Listed here are the band gap and electron affinity of 7 films with (11-20) faces that contain germanium. Each value was computed with PBE in SIESTA. Before these calculations, all crystal structures had been relaxed with LDA.

| crystal | crystal structure | film | band gap (eV) | electron affinity (eV) |
|---|---|---|---|---|
| Si2Ge5C(11-20) | P3m1 | 9.4 Å | 0.180 | 4.3 |
| Ge3C(11-20) | R3m | 3.6 Å | 0.496 | 4.0 |
| Si2GeSnC2(11-20) | P3m1 | 3.5 Å | 0.579 | 4.0 |
| Ga2GeTe(11-20) | R3m | 8.3 Å | 0.637 | 3.9 |
| Ge2SnTe2Se(11-20) | P3m1 | 8.3 Å | 0.638 | 3.9 |
| GeSn(11-20) | R-3m | 8.5 Å, H-capped | 0.697 | 3.7 |
| Si3Ge(11-20) | P3m1 | 7.7 Å, H-capped | 1.728 | 3.1 |

The electron affinity and the band gap tend to run opposite. A larger electron affinity usually comes with a smaller band gap. The band gap ranges from 0.180 eV for Si2Ge5C(11-20) to 1.728 eV for Si3Ge(11-20).